## Table of elastic constant C11, density and volume per atom for crystals of space group R3m

For 11 crystals of space group R3m, the table gives elastic constant C11, density and volume per atom as calculated with MACE-MPA-0 in MACE 0.3.16.

\begin{tabular}{lrrr}
\hline
crystal & C11 (GPa) & density (g/cm³) & volume per atom (Å³) \\
\hline
AlFe3N4 & 224.28 & 5.2 & 10.082 \\
HfAlCN & 430.96 & 8.9 & 10.838 \\
V2Ga2Fe3Co & 355.93 & 8.2 & 11.892 \\
Sc3ZnGaCdO8 & 244.16 & 4.9 & 12.458 \\
Ga2AsP & 134.66 & 4.6 & 22.205 \\
GeSn2C & 105.79 & 6.0 & 22.234 \\
GaAlAs2 & 131.36 & 4.4 & 23.498 \\
Al2GaIn2As5 & 104.48 & 4.7 & 25.792 \\
In4As3P & 92.99 & 5.1 & 28.899 \\
AlGaBiSb & 83.43 & 5.6 & 31.512 \\
Al3GaIn3Sb7 & 77.79 & 4.9 & 32.451 \\
\hline
\end{tabular}

A higher elastic constant C11 tends to go with a smaller volume per atom. Exceptions exist. For V2Ga2Fe3Co, the elastic constant C11 is 355.93 GPa and the volume per atom 11.892 Å³, for AlFe3N4 they are 224.28 GPa and 10.082 Å³, so the elastic constant C11 of V2Ga2Fe3Co is higher while its volume per atom is larger.